The table below lists the calculated maximum gap near the Fermi level and maximum atomic spin moment of 6 point defects in crystals that contain oxygen, obtained with AM05 in VASP. The crystal structures used here had previously been relaxed with LDA.

```
crystal	crystal structure	defect	max. gap near the Fermi level (eV)	max. spin moment of an atom (μB)
Al3GaO6	R3	Sn-doped, cell of 40 atoms	3.599	0.3
Ba3TiO5	I4/mcm	Ti vacancy, cell of 35 atoms	3.000	0.5
NaLiNb2O6	R3	Li-on-Nb antisite (site 1 of 2), cell of 40 atoms	2.935	0.7
SrO	rock salt	N-doped, cell of 32 atoms	2.288	0.5
BaSrTi2O6	Cm	Ti vacancy (site 1 of 2), cell of 29 atoms	1.708	0.6
Ta2O5	Cmmm	5% N	1.280	0.4
```

For this set, knowing maximum atomic spin moment tells us little about maximum gap near the Fermi level. Of all entries, Sn-doped Al3GaO6 shows the largest maximum gap near the Fermi level (3.599 eV), while Ta2O5 with 5% N shows the smallest (1.280 eV).